The following table holds results for 7 crystals that contain strontium, namely their mean nearest-neighbour distance and density of states near the Fermi level. These were computed with r2SCAN in VASP 6.6.1. Unlike the other columns, the mean atomic mass needs no calculation, since it is fixed by the formula alone.

```
crystal     structure  mean nearest-neighbour distance (Å)  mean atomic mass (u)  DOS within 0.2 eV of the Fermi level (states/eV per atom)
SrBi             Cmcm                               3.4355                148.30                                                        0.7
SrCaSn2Se6     P4/mmm                               2.8339                 83.89                                                        0.5
SrPb             Cmcm                               3.2910                147.41                                                        0.4
SrRu2As2       I4/mmm                               2.6089                 87.92                                                        0.3
Sr3Ni2O5         Immm                               2.0996                 46.02                                                        0.2
Sr2ZrTaO6        I4/m                               2.1514                 54.34                                                        0.2
KSrTaNbO6       F-43m                               2.1707                 49.66                                                        0.2
```

If only the 3 crystals that contain oxygen are considered, the mean density of states near the Fermi level is 0.2 states/eV per atom. The remaining crystals give a mean of 0.5 states/eV per atom. Across most of the table, the crystals with a larger mean nearest-neighbour distance are also the ones with a higher density of states near the Fermi level. SrCaSn2Se6 and SrPb are one counterexample. The mean nearest-neighbour distance of SrPb (3.2910 Å) is larger than that of SrCaSn2Se6 (2.8339 Å), but the density of states near the Fermi level of SrPb (0.4 states/eV per atom) is lower than that of SrCaSn2Se6 (0.5 states/eV per atom).